Band gaps of crystals that contain aluminium

For 8 crystals that contain aluminium, band gaps were calculated with G0W0@PBEsol, using VASP. The table gives the results. Before these calculations, all structures had been relaxed with PBE. The mean atomic mass is not a calculated result. It follows from the formula.

| crystal | structure | band gap (eV) | mean atomic mass (u) |
|---|---|---|---|
| Al2BN3 | Cmc2_1 | 6.194 | 17.80 |
| Al3BN4 | Pmm2 | 4.287 | 18.47 |
| AlGaO3 | R3c | 5.805 | 28.94 |
| Al4AsP3 | P-43m | 1.891 | 34.47 |
| InAlN2 | P-4m2 | 1.891 | 42.45 |
| Al2InP3 | Pmm2 | 2.111 | 43.62 |
| Al4SbAs2P | Pm | 1.258 | 51.31 |
| Al3GaSb2As2 | Fmm2 | 0.998 | 68.00 |

Of all entries, Al2BN3 shows the largest band gap (6.194 eV) and Al3GaSb2As2 the smallest (0.998 eV). Crystals with a larger band gap mostly have a lower mean atomic mass. Al2InP3 and Al4AsP3 go against this. Al2InP3 has the larger band gap (2.111 eV against 1.891 eV), yet its mean atomic mass is higher: 43.62 u against 34.47 u. Averaged over the 3 crystals that contain arsenic, the band gap comes to 1.382 eV. Over the others it comes to 4.058 eV.